For 14 sheets that contain tellurium I computed the interlayer binding energy, mean nearest-neighbour distance and layer spacing with PET-OMAD-S+D3(BJ) in UPET 0.3.1, and the results are collected in the table below.

| crystal | form | binding energy of the two layers (J/m²) | mean nearest-neighbour distance (Å) | layer spacing (Å) |
|---|---|---|---|---|
| Bi2Te2Se | turned 180°, Te over Te | 0.381 | 3.009 | 10.773 |
| BiSbTe2S | turned 180°, Te over Te | 0.390 | 2.919 | 10.512 |
| Y2Te2Se | parallel, Te over Te | 0.435 | 2.927 | 10.373 |
| BiSbTe3 | turned 180°, Te over Sb | 0.691 | 3.015 | 10.062 |
| ScSbTe2Se | turned 180°, Se over a deeper Te | 0.668 | 2.812 | 9.733 |
| InBiTe2Se | parallel, Te over In | 0.660 | 2.915 | 9.615 |
| ScBiTeSe2 | parallel, Te over a deeper Se | 0.740 | 2.791 | 9.537 |
| Sb2TeSeS | turned 180°, Te over Sb | 0.639 | 2.824 | 9.500 |
| Sb2TeSe2 | turned 180°, Se over Te | 0.653 | 2.840 | 9.493 |
| InTe | parallel, Te over In | 0.495 | 2.782 | 8.432 |
| GaInTe2 | parallel, Te over a hollow | 0.497 | 2.658 | 8.242 |
| GaInTeSe | turned 180°, Se over a hollow | 0.516 | 2.610 | 7.966 |
| MoTeS | parallel, S over Te | 0.736 | 2.495 | 6.800 |
| WTeS | turned 180°, S over a hollow | 1.024 | 2.505 | 6.228 |

Of all the entries, Bi2Te2Se shows the largest layer spacing (10.773 Å) and WTeS the smallest (6.228 Å). There is a general tendency for the mean nearest-neighbour distance to be larger where the layer spacing is larger, with some exceptions.

The trend breaks for BiSbTe2S relative to BiSbTe3, where a larger layer spacing (10.512 Å rather than 10.062 Å) comes with a mean nearest-neighbour distance that is smaller, namely 2.919 Å rather than 3.015 Å. ScSbTe2Se versus Sb2TeSe2 breaks the pattern too. Although ScSbTe2Se is the one with the larger layer spacing (9.733 Å, where Sb2TeSe2 has 9.493 Å), its mean nearest-neighbour distance is smaller, with 2.812 Å for ScSbTe2Se compared with 2.840 Å for Sb2TeSe2.